**Crystals of two elements: calculated minimum direct gap, mean nearest-neighbour distance and density**

We consider 16 crystals of two elements. Their minimum direct gap, mean nearest-neighbour distance and density were calculated at the vdW-DF-cx level with SIESTA and are listed in the table. The column for the mean atomic mass is derived from the formula rather than from the calculations.

| crystal | minimum direct gap (eV) | mean nearest-neighbour distance (Å) | density (g/cm³) | mean atomic mass (u) |
|---|---|---|---|---|
| Li3P (P6_3/mmc) | 2.104 | 2.51 | 1.4 | 12.95 |
| ZrCl4 (P2/c) | 3.474 | 2.39 | 2.8 | 46.60 |
| Si3Ge (P-4m2) | 0.658 | 2.39 | 3.1 | 39.22 |
| GeS2 (P4_2/nmc) | 1.002 | 2.28 | 3.5 | 45.58 |
| SiGe (Pmma) | 0.603 | 2.41 | 3.8 | 50.36 |
| BN (rock salt) | 5.822 | 1.75 | 3.8 | 12.41 |
| GeO2 (P4_32_12) | 2.902 | 1.79 | 4.1 | 34.88 |
| ZnS (wurtzite) | 2.427 | 2.33 | 4.2 | 48.72 |
| TiO2 (Pbcn) | 2.697 | 1.87 | 4.3 | 26.62 |
| ZnS (NiAs type) | 1.979 | 2.53 | 5.0 | 48.72 |
| BeTe (wurtzite) | 3.426 | 2.44 | 5.1 | 68.31 |
| GeO2 (P4_2/mnm) | 0.831 | 1.91 | 5.9 | 34.88 |
| PbF4 (I4/mmm) | 1.545 | 2.09 | 6.1 | 56.64 |
| PbTe (rock salt) | 0.818 | 3.25 | 8.1 | 167.40 |
| WSe2 (R3m) | 1.671 | 2.56 | 9.3 | 113.93 |
| HfO2 (P4_2/mnm) | 3.837 | 2.08 | 9.3 | 70.16 |

In general, the density is higher where the mean atomic mass is higher, with some exceptions. An example that departs from the trend is SiGe. Its mean atomic mass of 50.36 u lies above the 34.88 u of GeO2 (P4_2/mnm), yet its density is lower: 3.8 g/cm³ against 5.9 g/cm³. For SiGe the mean atomic mass is higher than for GeO2 (P4_2/mnm), yet its density is lower. The reason is the volume per atom, which is 21.95 Å³ for SiGe and 9.77 Å³ for GeO2 (P4_2/mnm). As density is the mean atomic mass divided by this volume, the extra room taken by the atoms of SiGe more than offsets their greater mass.